## The mean nearest-neighbour distance, minimum direct gap and effective hole mass of crystals that contain selenium

Listed here are 16 crystals that contain selenium with their mean nearest-neighbour distance, minimum direct gap and effective hole mass, all calculated with r2SCAN+D3(BJ) using the unnamed plane-wave code.

| crystal | structure | mean nearest-neighbour distance (Å) | minimum direct gap (eV) | hole mass (mₑ) |
|---|---|---|---|---|
| Mo3TeSeS4 | Cm | 2.444 | 1.5 | 0.91 |
| Sn3SeS5 | R3 | 2.581 | 1.7 | 1.05 |
| Bi4Te4SeS | P2/m | 3.031 | 0.6 | 0.20 |
| Mo2SeS3 | Pm | 2.419 | 1.7 | 0.77 |
| In2Se3 | Pnma | 2.592 | 1.3 | 0.70 |
| SrAgBiSe3 | P2_1/m | 2.849 | 1.3 | 0.82 |
| Ga3InSe4 | P2_1/m | 2.472 | 1.2 | 0.29 |
| Ga2TeSe | R3m | 2.495 | 0.9 | 0.30 |
| In4Se3S | P3m1 | 2.613 | 0.9 | 0.26 |
| MoTeSe | Pnma | 2.589 | 1.1 | 1.21 |
| Lu4TeSeC2 | R3m | 2.374 | 0.5 | 0.61 |
| Zn3Te2Se | P3m1 | 2.534 | 1.1 | 0.27 |
| SnH20Se2C8Cl4 | P2_1/c | 1.333 | 3.1 | 2.97 |
| TiSn2SeS5 | P3m1 | 2.538 | 0.4 | 0.56 |
| H4SeC7 | Pbca | 1.228 | 2.7 | 1.56 |
| Al8Se5S3 | P3m1 | 2.392 | 2.7 | 0.58 |

At 3.1 eV, the minimum direct gap of SnH20Se2C8Cl4 is the largest in the table. The minimum direct gap of TiSn2SeS5, at 0.4 eV, is the smallest. Crystals with a larger minimum direct gap tend to have a larger effective hole mass as well. The tendency does not hold for Al8Se5S3 and MoTeSe. Here the crystal with the larger minimum direct gap, Al8Se5S3 (2.7 eV against 1.1 eV), has the smaller effective hole mass (0.58 mₑ against 1.21 mₑ).